**Computed maximum zone-centre phonon frequency without LO shift, lattice parameter a, density and density of states near the Fermi level of crystals with the rock-salt structure**

Below are 8 crystals with the rock-salt structure. Their maximum zone-centre phonon frequency without LO shift, lattice parameter a, density and density of states near the Fermi level come from calculations with revTPSS, run in VASP.

| crystal | max. phonon at Γ, no LO shift (cm⁻¹) | a (Å) | density (g/cm³) | DOS within 0.2 eV of the Fermi level (states/eV per atom) |
|---|---|---|---|---|
| HfN | 514 | 4.5108 | 13.93 | 0.3 |
| LuTe | 153 | 5.9832 | 9.38 | 0.5 |
| LuS | 292 | 5.3477 | 8.99 | 0.4 |
| ZrN | 502 | 4.5825 | 7.26 | 0.3 |
| YSb | 168 | 6.1634 | 5.98 | 0.1 |
| YAs | 186 | 5.7963 | 5.59 | 0.1 |
| TiC | 554 | 4.3220 | 4.93 | 0.1 |
| ScN | 327 | 4.5150 | 4.26 | 0.0 |

For most crystals here, the lattice parameter a and the maximum zone-centre phonon frequency without LO shift change in opposite directions. A larger lattice parameter a usually comes with a lower maximum zone-centre phonon frequency without LO shift. The tendency does not hold everywhere. Take ZrN and ScN. The lattice parameter a of ZrN is 4.5825 Å and that of ScN is 4.5150 Å, so ZrN has the larger lattice parameter a. Even so, the maximum zone-centre phonon frequency without LO shift of ZrN is higher than that of ScN, 502 cm⁻¹ compared with 327 cm⁻¹. Averaged over the 3 crystals that contain nitrogen, the lattice parameter a is 4.5361 Å. Averaged over all other crystals, it is 5.5225 Å.